Below you will find 9 crystals that contain aluminium. Their volume per atom and density were computed with PBEsol in VASP 6.6.1.

```
crystal     structure  volume per atom (Å³)  density (g/cm³)
TiTaAl10          R-3                 15.99             4.31
ScZnAlO4         Imma                 10.64             4.49
AlFe2Co        P4/mmm                 11.33             7.24
Al2Ga3Sb5          Cm                 28.85             5.02
Al2Ga2As3N      P-4m2                 18.77             4.78
Al4Co3           C2/m                 13.78             4.90
YScAl3N5           Cm                 10.22             4.63
Al2In4AsP5         Pm                 24.02             4.28
YAl3Ni           Pnma                 17.13             4.43
```

In this table there is no clear relation between density and volume per atom. Density is the mean atomic mass divided by the volume per atom. With the mass in u and the volume in Å³, multiplying by 1.6605 gives the density in g/cm³. Al2Ga3Sb5 comes out on top in volume per atom, at 28.85 Å³, while YScAl3N5 sits at the bottom with 10.22 Å³. Keep in mind that not every crystal listed here has necessarily been made. Some are known only from calculations, and these calculations cannot show whether they can be made.